### Calculated volume per atom and minimum direct gap for crystals that contain scandium

This table gives the volume per atom and minimum direct gap of 9 crystals that contain scandium. The values are results of calculations with HSE06+D3 in VASP. The mean atomic mass is not a result of the calculations. It follows directly from the formula.

```
crystal       structure  volume per atom (Å³)  minimum direct gap (eV)  mean atomic mass (u)
Mg2Sc2Te2S3       P-3m1                 26.09                      2.7                    54
ScSiS3            P-31m                 21.84                      2.0                    34
ScSiSe3           P-31m                 24.90                      2.0                    62
Sc2Sb2Te3Se3         Pm                 28.43                      0.8                    95
MgSc2Se4           R-3m                 27.73                      2.8                    61
Sc3SbTe4Se2          Pm                 28.50                      1.3                    92
ScNbF8             Amm2                 12.10                      6.3                    29
Sc2Te2S            R-3m                 26.16                      1.6                    75
ScSiTe3           P-31m                 30.90                      1.7                    91
```

Of all entries, ScSiTe3 has the largest volume per atom (30.90 Å³). At the other end stands ScNbF8, with 12.10 Å³. The volume per atom and the mean atomic mass tend to rise together. Where the volume per atom is larger, the mean atomic mass is mostly higher too. Compare ScSiTe3 and Sc2Sb2Te3Se3. The volume per atom of ScSiTe3 is larger, at 30.90 Å³ against 28.43 Å³. Yet its mean atomic mass is lower: 91 u against 95 u.

The results say nothing about whether every crystal here can be made. Several may exist only on paper.